Listed below are 13 crystals that contain sulfur together with their longitudinal speed of sound, basal-plane Drude plasma energy, elastic constant C33 and elastic constant C11. These quantities were computed at the PBEsol level, and the unnamed code was used for all calculations.

| crystal | structure | longitudinal speed of sound (km/s) | basal-plane Drude plasma energy (eV) | C33 (GPa) | C11 (GPa) |
|---|---|---|---|---|---|
| VWCS | R3m | 5.865 | 5.29 | 358.0 | 347.6 |
| NbVCS | R3m | 7.417 | 4.61 | 339.3 | 356.2 |
| NiS | NiAs type | 5.679 | 4.04 | 246.1 | 207.9 |
| ScS | NiAs type | 7.365 | 3.72 | 203.8 | 171.6 |
| Sc2AsS | R-3m | 6.452 | 4.86 | 160.5 | 179.0 |
| Sc2SeS | R-3m | 6.031 | 4.54 | 152.2 | 160.0 |
| Sc2GeS | R-3m | 5.800 | 3.23 | 147.9 | 127.8 |
| KTiS2 | P-3m1 | 5.971 | 3.70 | 139.2 | 107.7 |
| Sc3Sb2S | P-3m1 | 5.221 | 3.71 | 127.8 | 131.3 |
| Lu3Sb2S | P-3m1 | 3.886 | 3.97 | 122.4 | 129.2 |
| Y3Sb2S | P-3m1 | 4.768 | 3.70 | 114.1 | 125.1 |
| TiS | P4/nmm | 6.182 | 6.24 | 94.7 | 202.9 |
| La3Sb2S | P-3m1 | 4.220 | 3.06 | 90.4 | 109.7 |

In most cases, the elastic constant C11 is higher where the basal-plane Drude plasma energy is higher. This tendency does not hold for TiS and NbVCS. Although TiS has the higher basal-plane Drude plasma energy of the two (6.24 eV against 4.61 eV), its elastic constant C11, 202.9 GPa, is lower than that of NbVCS, 356.2 GPa. Another deviation is observed for Sc2AsS, whose basal-plane Drude plasma energy is higher than that of NiS (4.86 eV versus 4.04 eV). Nevertheless, the elastic constant C11 obtained for Sc2AsS, 179.0 GPa, is lower than the 207.9 GPa found for NiS. In the series Sc3Sb2S 3.71 eV, Y3Sb2S 3.70 eV, La3Sb2S 3.06 eV, only one element changes, moving down a group of the periodic table, and the basal-plane Drude plasma energy decreases at each step.